**Table of transverse speed of sound and mean nearest-neighbour distance for crystals that contain gallium**

Below are calculated values of transverse speed of sound and mean nearest-neighbour distance for 18 crystals that contain gallium. The calculations used SevenNet-0 in SevenNet.

| crystal | transverse speed of sound (km/s) | mean nearest-neighbour distance (Å) |
|---|---|---|
| YGa3O6 (R3) | 3.200 | 1.9850 |
| Nb2GaInO8 (P2) | 3.040 | 1.9578 |
| Al5GaAs2N4 (P31m) | 3.014 | 1.9951 |
| Li3AlGa2S5O (Cm) | 2.962 | 2.2852 |
| AlGaIn3P5 (C222_1) | 2.638 | 2.4808 |
| GaAlAs2 (I-42d) | 2.635 | 2.4810 |
| GaIn2P3 (Cc) | 2.520 | 2.4490 |
| Cs2Ga2SO3 (R-3m) | 2.213 | 2.3175 |
| GaIn3As2P2 (Fmm2) | 2.162 | 2.4997 |
| AlGaInAs3 (P3m1) | 2.161 | 2.5110 |
| AlGa2SbAs2 (Imm2) | 2.128 | 2.5248 |
| Ga3In3As5P (P1) | 2.087 | 2.5077 |
| Al2Ga2Sb3P (Pm) | 2.045 | 2.5323 |
| AlGa2Sb3 (P3m1) | 1.844 | 2.6923 |
| Ga4Sb3P (P-43m) | 1.769 | 2.5348 |
| Ga2GeSe (I-42d) | 1.548 | 2.4917 |
| Ga4Ge2SeS (I-4) | 1.512 | 2.4712 |
| GaAs (NiAs type) | 0.942 | 2.7066 |

A larger mean nearest-neighbour distance usually goes with a lower transverse speed of sound here. This is a tendency, not a strict rule. Compare AlGaInAs3 with Ga4Ge2SeS. The mean nearest-neighbour distance of AlGaInAs3 is larger, at 2.5110 Å versus 2.4712 Å. Its transverse speed of sound, at 2.161 km/s versus 1.512 km/s, is higher all the same. One more exception comes from AlGa2SbAs2 and Ga2GeSe. Although the mean nearest-neighbour distance of AlGa2SbAs2 is larger at 2.5248 Å, compared with 2.4917 Å for Ga2GeSe, the transverse speed of sound of AlGa2SbAs2 is higher at 2.128 km/s, compared with 1.548 km/s for Ga2GeSe.